**Table of density, band gap and volume per atom, crystals of space group P-43m**

The table holds calculated density, band gap and volume per atom of 8 crystals of space group P-43m. Method: BLYP. Program: VASP. The column for mean atomic mass is not a result of the calculations. It is taken from the formula.

```
crystal   mean atomic mass (u)  density (g/cm³)  band gap (eV)  volume per atom (Å³)
Ga4SbAs3                 78.18              4.8          0.000                  27.0
Mg3BeTe4                 74.04              3.8          2.284                  32.5
Y3ZnTlP4                 73.37              3.8          1.215                  31.9
Al4SbAs3                 56.81              3.6          0.804                  26.2
Si7Sn                    39.41              2.8          0.422                  23.1
Be4Se3S                  38.13              3.7          2.936                  17.2
Be4SeS3                  26.40              2.8          3.004                  15.7
CuBC4N4                  17.84              1.8          3.199                  16.5
```

Sorted by mean atomic mass, the crystals show a mostly rising volume per atom. A crystal with a higher mean atomic mass usually has a larger volume per atom. Ga4SbAs3 does not follow this. Its mean atomic mass is higher than that of Mg3BeTe4, 78.18 u against 74.04 u. Yet its volume per atom is smaller: 27.0 Å³ against 32.5 Å³. Mg3BeTe4 has the largest volume per atom in the table, 32.5 Å³. The smallest volume per atom belongs to Be4SeS3, with 15.7 Å³.